This table covers 10 films that contain selenium. For each crystal it gives the minimum direct gap and ionisation energy. The values come from calculations with LDA in GPAW. The crystal structures were relaxed beforehand with r2SCAN.

```
crystal            crystal structure    film  minimum direct gap (eV)  ionisation energy (eV)
Pb2TeSe(001)                    C2/m   7.3 Å                      0.4                   4.224
GaTlSe2(100)                  I4/mcm   4.0 Å                      0.8                   5.821
KHgSe(001)                      C2/m  21.7 Å                      0.8                   3.560
GeSn2Te2Se(11-20)               P3m1   8.5 Å                      1.0                   4.896
HgSe(10-10)                   P3_121  13.5 Å                      1.1                   6.008
Pb4Te2SeS(010)                  C2/m   8.8 Å                      1.1                   4.772
ZnSe(10-10)                   P6_3mc  10.3 Å                      1.4                   5.846
Mg3HgSe2S2(11-20)               P3m1  10.4 Å                      1.7                   6.064
Zn2TeSe(11-20)                  P3m1   8.4 Å                      1.9                   5.746
CdSeO4(100)                   Pmn2_1  13.1 Å                      2.3                   8.160
```

As a rule, a larger minimum direct gap goes with a higher ionisation energy in this table. The tendency does not hold for Pb4Te2SeS(010) and GaTlSe2(100). The minimum direct gap of Pb4Te2SeS(010) is 1.1 eV, that of GaTlSe2(100) is 0.8 eV. The ionisation energy of Pb4Te2SeS(010) is 4.772 eV, that of GaTlSe2(100) is 5.821 eV, so it is lower for Pb4Te2SeS(010).

Compare Zn2TeSe(11-20) with HgSe(10-10). The minimum direct gap is 1.9 eV for Zn2TeSe(11-20) and 1.1 eV for HgSe(10-10). Zn2TeSe(11-20) thus has the larger minimum direct gap. Its ionisation energy is nevertheless lower, with 5.746 eV versus 6.008 eV. This is another exception. The minimum direct gap ranges from 0.4 eV for Pb2TeSe(001) to 2.3 eV for CdSeO4(100).